# Point defects in crystals that contain antimony compared by change in volume per atom, distance to the site's neighbours and density of states near the Fermi level

Using VASP with PBE, change in volume per atom, distance to the site's neighbours and density of states near the Fermi level were calculated for 10 point defects in crystals that contain antimony. The table gives the results.

\begin{tabular}{lrrrrr}
\hline
crystal & crystal structure & defect & change in volume (\%) & mean distance to neighbours (Å) & DOS within 0.4 eV of the Fermi level (states/eV per atom) \\
\hline
Ag3Sb & Pmm2 & 16.7\% Cd & 3.6 & 3.08 & 0.3 \\
Ga2In2SbAs3 & R3m & 12.5\% Sn & 2.1 & 2.78 & 0.1 \\
LaPd2Sb2 & P4/nmm & 25\% Pb & 2.0 & 2.76 & 0.5 \\
Ga4Sb3As & R3m & 25\% Si & 0.9 & 2.65 & 0.3 \\
NiSb2 & Pnnm & Bi-doped, cell of 24 atoms & 0.8 & 2.75 & 0.5 \\
SrCuSb & P6\_3/mmc & Sn-doped, cell of 24 atoms & 0.5 & 2.60 & 0.2 \\
Zr5AgSb3 & P6\_3/mcm & 5\% Hf & -0.1 & 3.24 & 0.7 \\
ZrTiAl2Sb2 & F222 & 8.33\% As & -1.1 & 3.13 & 0.5 \\
BiSbTe3 & Immm & 16.7\% As & -1.2 & 3.12 & 0.6 \\
AlGa3Sb3As & P3m1 & 16.7\% Se & -1.9 & 2.58 & 0.1 \\
\hline
\end{tabular}

Mean density of states near the Fermi level: 0.2 states/eV per atom for the 3 crystals that contain gallium, 0.5 states/eV per atom for all others. Broadly, where the density of states near the Fermi level is higher, the distance to the site's neighbours is larger too.

Compare Ga4Sb3As with 25% Si with Ga2In2SbAs3 with 12.5% Sn. The density of states near the Fermi level of Ga4Sb3As with 25% Si is 0.3 states/eV per atom, that of Ga2In2SbAs3 with 12.5% Sn 0.1 states/eV per atom, and yet the distance to the site's neighbours of Ga4Sb3As with 25% Si (2.65 Å) is smaller than that of Ga2In2SbAs3 with 12.5% Sn (2.78 Å). A further exception: Bi-doped NiSb2 has the higher density of states near the Fermi level (0.5 states/eV per atom against 0.3 states/eV per atom for Ag3Sb with 16.7% Cd), but its distance to the site's neighbours (2.75 Å) is smaller than the 3.08 Å of Ag3Sb with 16.7% Cd.